The following table holds the density and density of states near the Fermi level of 17 crystals of space group I-4m2. Each value was obtained from a PBEsol calculation in the unnamed plane-wave code.

| crystal | density (g/cm³) | DOS within 0.2 eV of the Fermi level (states/eV per atom) |
|---|---|---|
| NbAlAgRu | 8.8 | 0.98 |
| ZrTiCoSi2 | 5.6 | 0.96 |
| TiNbO4 | 4.7 | 0.58 |
| FeCoB2 | 7.4 | 0.56 |
| ZrTiW2N4 | 11.4 | 0.53 |
| RbNaCuBr4 | 3.3 | 0.41 |
| InGeSbTe4 | 6.5 | 0.39 |
| BaMgAl3 | 3.3 | 0.36 |
| KMnIrAs2 | 7.1 | 0.36 |
| BaMgGa3 | 5.4 | 0.36 |
| VSbO4 | 5.3 | 0.35 |
| BaMgIn3 | 5.9 | 0.33 |
| TiTa2NbC4 | 10.7 | 0.32 |
| InGeSbSe4 | 6.0 | 0.21 |
| Si2GeSnC2 | 4.9 | 0.19 |
| GaGeBiSe4 | 6.4 | 0.16 |
| Si4Pb | 4.6 | 0.09 |

The density and the density of states near the Fermi level show no clear relation in this table.